### The mean nearest-neighbour distance, band gap, lattice parameter c and density of crystals with the rutile structure from calculation

The mean nearest-neighbour distance, band gap, lattice parameter c and density reported here for 7 crystals with the rutile structure are calculated values. I obtained them with optB88-vdW, as implemented in VASP, and list them in the table.

| crystal | mean nearest-neighbour distance (Å) | band gap (eV) | c (Å) | density (g/cm³) |
|---|---|---|---|---|
| Se2C | 1.709 | 2.044 | 5.901 | 3.129 |
| CS2 | 1.555 | 2.685 | 5.838 | 1.622 |
| CO2 | 1.174 | 6.438 | 4.659 | 1.777 |
| Te2C | 1.926 | 0.612 | 4.588 | 4.114 |
| IrSe2 | 2.484 | 0.000 | 3.953 | 9.029 |
| SnO2 | 2.081 | 0.721 | 3.241 | 6.685 |
| IrO2 | 1.978 | 0.000 | 3.201 | 11.332 |

- I observe a general tendency for the band gap to be smaller in crystals whose density is higher, with some exceptions.
- I find a departure from this tendency in CO2 and CS2. The density is 1.777 g/cm³ for CO2 and 1.622 g/cm³ for CS2, so it is higher for CO2, yet the band gap of CO2, 6.438 eV, is larger than the 2.685 eV of CS2.
- Of the crystals in the table, 4 contain carbon. Their band gap averages 2.945 eV, against 0.240 eV for all others.